For 13 films that contain chlorine, the minimum direct gap, ionisation energy and electron affinity were calculated with PBE+D3(BJ), using VASP 6.6.1, and the results are collected in the following table. Prior to these calculations, each crystal structure was relaxed with PBEsol.

| crystal | crystal structure | film | minimum direct gap (eV) | ionisation energy (eV) | electron affinity (eV) |
|---|---|---|---|---|---|
| KClO4(001) | Pnma | 3.6 Å | 5.5 | 7.3 | 1.79 |
| BaCl2(010) | Pnma | 9.3 Å | 5.1 | 6.7 | 1.60 |
| KCl(001) | rock salt | 9.3 Å | 5.0 | 6.2 | 1.19 |
| Na2BrCl(110) | P4/mmm | 8.7 Å | 4.7 | 6.5 | 1.87 |
| CsRbCl2(110) | P4/mmm | 13.5 Å | 4.6 | 5.7 | 1.11 |
| Rb2CdCl4(100) | I4/mmm | 13.0 Å | 3.4 | 6.2 | 2.98 |
| Mg2BrCl3(11-20) | P-6m2 | 10.8 Å | 3.0 | 6.6 | 3.58 |
| Na3Ag2Cl5(010) | Immm | 11.0 Å | 2.2 | 5.1 | 2.98 |
| CuCl(11-20) | wurtzite | 7.4 Å | 1.4 | 5.3 | 3.90 |
| Cd2PCl(11-20) | P3m1 | 6.5 Å | 1.2 | 5.4 | 4.17 |
| Cu5Cl3F2(110) | – | 9 Å, F at the surface | 1.2 | 4.7 | 4.05 |
| Cu5Br2Cl3(110) | – | 9 Å, Br at the surface | 1.1 | 5.1 | 3.97 |
| Cu5I2Cl3(110) | – | 9 Å, I at the surface | 0.9 | 4.6 | 3.70 |

On the whole, a larger minimum direct gap is accompanied by a higher ionisation energy, though some exceptions occur. Exceptions do occur. For KCl(001), a minimum direct gap of 5.0 eV is found together with an ionisation energy of 6.2 eV, and for Mg2BrCl3(11-20), a minimum direct gap of 3.0 eV together with an ionisation energy of 6.6 eV. Thus KCl(001) has the larger minimum direct gap, but its ionisation energy is lower. Of the crystals listed, KClO4(001) has the highest ionisation energy (7.3 eV), while Cu5I2Cl3(110) has the lowest ionisation energy (4.6 eV). The 4 crystals that contain copper have a mean ionisation energy of 4.9 eV, whereas the mean for the others is 6.2 eV.